## Computed Poisson's ratio, Debye temperature and density in crystals that contain antimony

The table below lists the Poisson's ratio, Debye temperature and density of 17 crystals that contain antimony. I calculated all values with PBEsol in VASP 6.6.1. Keep in mind that these calculations say nothing about whether each crystal can actually be made. Some are known only on paper.

```
crystal       structure  Poisson's ratio  elastic Debye temperature (K)  density (g/cm³)
K4Mg4Sb3As         I4mm           0.2333                            238              3.2
Al4SbAs2P         P-42m           0.2726                            372              3.6
Al4Sb3P           P-43m           0.2750                            316              3.9
Al2GaSb3          I-4m2           0.2654                            272              4.6
GaAlSb2           P-4m2           0.2626                            267              4.9
Al2Ga4Sb3As3       P3m1           0.2617                            293              5.0
SiGeSb2O             Cc           0.2032                            204              5.0
Al2SbAs           P-6m2           0.3359                            287              5.1
Al2GaIn3Sb6        P31m           0.2823                            223              5.2
RbCdSb           P4/nmm           0.2731                            156              5.3
Ga4SbAs3           P3m1           0.2543                            301              5.4
In3SbAsP           P3m1           0.3088                            227              5.4
In4Sb3As          P-43m           0.3050                            197              5.7
GaAlSb2            R-3m           0.3730                            202              6.1
GeSb2Te2Se2        R-3m           0.2563                            250              6.6
Ba2AlSbO6         Fm-3m           0.2371                            551              6.9
Ta2SbAsO8            P1           0.2338                            373              7.3
```

I find no clear connection between density and Poisson's ratio among these crystals. The 3 crystals that contain oxygen have a mean density of 6.4 g/cm³. For the others the mean is 5.0 g/cm³.

Of all entries, Ta2SbAsO8 has the highest density, at 7.3 g/cm³, and K4Mg4Sb3As the lowest, at 3.2 g/cm³. A similar density does not guarantee a similar Poisson's ratio. For Al2Ga4Sb3As3 I get 5.0 g/cm³ and 0.2617, for Al2SbAs 5.1 g/cm³ and 0.3359.